**Calculated change in volume per atom, substitution energy and density of states near the Fermi level of silicon-doped crystals that contain aluminium**

Calculated values of change in volume per atom, substitution energy and density of states near the Fermi level are given for 16 silicon-doped crystals that contain aluminium. All calculations were carried out in VASP at the PBEsol level.

<table>
<tr><th>crystal</th><th>crystal structure</th><th>defect</th><th>change in volume (%)</th><th>substitution energy (eV)</th><th>DOS within 0.4 eV of the Fermi level (states/eV per atom)</th></tr>
<tr><td>TiTaAl4</td><td>Amm2</td><td>Si-doped, cell of 36 atoms</td><td>-0.5</td><td>-0.026</td><td>0.45</td></tr>
<tr><td>YAl2</td><td>cubic Laves</td><td>Si-doped, cell of 24 atoms</td><td>-1.1</td><td>-0.190</td><td>0.48</td></tr>
<tr><td>ZnAl2</td><td>P-3m1</td><td>Si-doped, cell of 24 atoms</td><td>-0.7</td><td>0.265</td><td>0.36</td></tr>
<tr><td>ScAl2</td><td>cubic Laves</td><td>Si-doped, cell of 24 atoms</td><td>-1.1</td><td>-0.243</td><td>0.51</td></tr>
<tr><td>TiTaAl12Mo2</td><td>I4/mmm</td><td>Si-doped, cell of 32 atoms</td><td>-0.2</td><td>0.361</td><td>0.37</td></tr>
<tr><td>NbAl5</td><td>R-3c</td><td>Si-doped, cell of 36 atoms</td><td>-0.6</td><td>-0.055</td><td>0.27</td></tr>
<tr><td>AlGa3As2N2</td><td>P3m1</td><td>Si-doped, cell of 32 atoms</td><td>-0.8</td><td>0.792</td><td>0.15</td></tr>
<tr><td>V2AlC</td><td>P6_3/mmc</td><td>Si-doped, cell of 32 atoms</td><td>-1.0</td><td>-0.246</td><td>0.55</td></tr>
<tr><td>NbAl10W</td><td>P312</td><td>Si-doped, cell of 48 atoms</td><td>-0.4</td><td>-0.004</td><td>0.31</td></tr>
<tr><td>TiAlNi2</td><td>Heusler</td><td>Si-doped, cell of 32 atoms</td><td>-0.6</td><td>-0.228</td><td>0.76</td></tr>
<tr><td>Al7Ga</td><td>Cmmm</td><td>Si-doped, cell of 32 atoms</td><td>-0.6</td><td>0.263</td><td>0.38</td></tr>
<tr><td>TiNbAl2Ru4</td><td>P4/mmm</td><td>Si-doped, cell of 32 atoms</td><td>-0.5</td><td>-0.630</td><td>0.55</td></tr>
<tr><td>TiNbAlC</td><td>P-6m2</td><td>Si-doped, cell of 32 atoms</td><td>-0.8</td><td>-0.146</td><td>0.38</td></tr>
<tr><td>TiAlCu6</td><td>Pmm2</td><td>Si-doped, cell of 32 atoms</td><td>-0.4</td><td>0.626</td><td>0.48</td></tr>
<tr><td>Ti4AlAsC2</td><td>P-6m2</td><td>Si-doped, cell of 32 atoms</td><td>-1.1</td><td>-0.506</td><td>0.47</td></tr>
<tr><td>Al9CuAg2</td><td>P4/mmm</td><td>Si-doped, cell of 48 atoms</td><td>-0.3</td><td>0.457</td><td>0.36</td></tr>
</table>

- Crystals with a higher substitution energy tend to have a lower density of states near the Fermi level.
- One deviation is found for Si-doped TiAlCu6 and Si-doped NbAl5. The substitution energy is 0.626 eV for Si-doped TiAlCu6 and -0.055 eV for Si-doped NbAl5, while the density of states near the Fermi level is 0.48 states/eV per atom and 0.27 states/eV per atom, so the density of states near the Fermi level of Si-doped TiAlCu6 is higher despite its higher substitution energy.
- At the upper end of the range of density of states near the Fermi level lies Si-doped TiAlNi2 with 0.76 states/eV per atom. At the lower end lies Si-doped AlGa3As2N2 with 0.15 states/eV per atom.

Neutral defects are considered, with energies referenced to the pure elements for the atoms exchanged.